## Crystals of space group C2/m: volume per atom, formation energy and density of states near the Fermi level

Calculations with PBEsol in VASP supply the volume per atom, formation energy and density of states near the Fermi level of 11 crystals of space group C2/m, which the following table sets side by side. Unlike the other columns, the mean atomic mass needs no calculation beyond the formula itself.

\begin{tabular}{lrrrr}
\hline
crystal & volume per atom (Å³) & mean atomic mass (u) & formation energy (eV/atom) & DOS within 0.2 eV of the Fermi level (states/eV per atom) \\
\hline
Ag3Mo5 & 15.82 & 100 & 0.503 & 0.8 \\
ZnFeB8 & 7.88 & 21 & 0.242 & 0.3 \\
Ti2Nb3N5 & 10.02 & 44 & -1.524 & 0.4 \\
V2Co3Cu3 & 11.06 & 59 & -0.027 & 0.6 \\
TiTaAl6 & 15.58 & 49 & -0.372 & 0.3 \\
TiMoSi4 & 13.59 & 43 & -0.560 & 0.3 \\
InCo2 & 13.62 & 78 & 0.200 & 1.1 \\
Cu3Ru & 12.01 & 73 & 0.203 & 0.5 \\
FeCo3 & 10.58 & 58 & 0.030 & 0.9 \\
Zr2HfMoN4 & 11.21 & 64 & -1.611 & 0.2 \\
CsSrFe4As4 & 19.24 & 74 & -0.400 & 0.8 \\
\hline
\end{tabular}

Crystals with a higher mean atomic mass mostly have a larger volume per atom as well. The trend does not hold for V2Co3Cu3 and TiMoSi4. The mean atomic mass of V2Co3Cu3 (59 u) exceeds that of TiMoSi4 (43 u), while the volume per atom of V2Co3Cu3 (11.06 Å³) is smaller than the 13.59 Å³ of TiMoSi4. The largest volume per atom belongs to CsSrFe4As4 (19.24 Å³) and the smallest to ZnFeB8 (7.88 Å³).